The table lists 10 point defects in crystals that contain tellurium. For each, it gives the maximum atomic spin moment and gap between filled and empty levels. The values were calculated with HSE06 in VASP. We did not relax the structures here. That had been done earlier with PBE.

\begin{tabular}{lrrrr}
\hline
crystal & crystal structure & defect & max. spin moment of an atom (μB) & gap between filled and empty levels (eV) \\
\hline
CdTe & zinc blende & Cd-on-Te antisite, cell of 32 atoms & 0.0 & 0.00 \\
ZnCdTeSe & P3m1 & Cd-on-Te antisite, cell of 36 atoms & 0.1 & 0.00 \\
BiSbTe3 & – & Te-on-Bi antisite, sheet, cell of 35 atoms & 0.1 & 0.00 \\
MgZnCd2Te4 & I-4 & Al-doped, cell of 32 atoms & 0.1 & 0.00 \\
BaTe & rock salt & Te vacancy, cell of 31 atoms & 0.0 & 0.00 \\
Al2TeSe & – & I-doped, sheet, cell of 36 atoms & 0.0 & 0.11 \\
MgMnTe2 & P-4m2 & Ga-doped, cell of 32 atoms & 4.4 & 0.38 \\
Mg3Te2Se & P6\_3mc & Ga-doped, cell of 36 atoms & 0.3 & 0.39 \\
MoTe2 & – & 12.5\% As, sheet & 0.3 & 0.45 \\
TeO2 & P4\_32\_12 & P-doped, cell of 24 atoms & 0.3 & 0.95 \\
\hline
\end{tabular}

Maximum atomic spin moment and gap between filled and empty levels tended to rise together. A larger maximum atomic spin moment usually came with a larger gap between filled and empty levels. An exception appeared with the Cd-on-Te antisite in ZnCdTeSe. Its maximum atomic spin moment of 0.1 μB exceeded the 0.0 μB of I-doped Al2TeSe. Its gap between filled and empty levels of 0.00 eV was nonetheless smaller than that of I-doped Al2TeSe, which was 0.11 eV. The mean gap between filled and empty levels was 0.00 eV for the 3 crystals that contain cadmium. It was 0.33 eV for all other crystals.